Crystals that contain niobium and their density of states near the Fermi level, maximum atomic spin moment and volume per atom

The numbers below are calculated, not measured. They give density of states near the Fermi level, maximum atomic spin moment and volume per atom for 8 crystals that contain niobium, from PBE runs in GPAW 26.7.0.

| crystal | structure | DOS within 0.2 eV of the Fermi level (states/eV per atom) | max. spin moment of an atom (μB) | volume per atom (Å³) |
|---|---|---|---|---|
| NbMn2Al | Heusler | 0.759 | 1.2 | 13.495 |
| Nb3Mn3Al2 | R3m | 0.916 | 1.9 | 14.742 |
| NbCrC2 | R-3m | 0.525 | 1.8 | 10.027 |
| NaNbCrS4 | P2/m | 0.264 | 2.4 | 20.580 |
| TiNbO4 | P-4m2 | 0.653 | 0.4 | 10.523 |
| TiNbAl4 | F222 | 1.037 | 0.3 | 16.789 |
| NbV2Zn | Ama2 | 1.668 | 0.2 | 14.855 |
| NbVS4 | Cmmm | 0.698 | 0.9 | 19.224 |

The maximum atomic spin moment ranges from 0.2 μB for NbV2Zn to 2.4 μB for NaNbCrS4. There is a rough inverse trend. A higher density of states near the Fermi level mostly comes with a smaller maximum atomic spin moment. TiNbO4 and Nb3Mn3Al2 are a counterexample. With 0.916 states/eV per atom against 0.653 states/eV per atom, Nb3Mn3Al2 has the higher density of states near the Fermi level. But its maximum atomic spin moment is larger: 1.9 μB, against 0.4 μB for TiNbO4.